Below are 7 point defects in crystals that contain titanium with their change in volume per atom and distance to the site's neighbours. The values come from SOGGA calculations in VASP 6.6.1.

```
crystal,crystal structure,defect,change in volume (%),mean distance to neighbours (Å)
TiO2,P4_2/mnm,"Cr-doped, cell of 24 atoms",-1.24,1.9087
Ti2O,CdI2 type,11.1% N,0.20,2.0675
SrTiO3,I4/mcm,"Si-doped, cell of 40 atoms",4.68,2.3310
TiCo2,cubic Laves,"Cu-doped, cell of 24 atoms",0.69,2.3395
TiCr2,cubic Laves,"Mn-doped, cell of 24 atoms",-1.35,2.8102
TiAl,P4/mmm,"Ta-doped, cell of 32 atoms",0.19,2.8159
Ti4AlN3,P6_3/mmc,12.5% In,0.53,2.9077
```

No clear link between the change in volume per atom and the distance to the site's neighbours can be seen here. Averaged over the 3 crystals that contain oxygen, the distance to the site's neighbours is 2.1024 Å, against 2.7183 Å for the rest. Of all the entries, Ti4AlN3 with 12.5% In has the largest distance to the site's neighbours, at 2.9077 Å. The smallest is that of Cr-doped TiO2, at 1.9087 Å.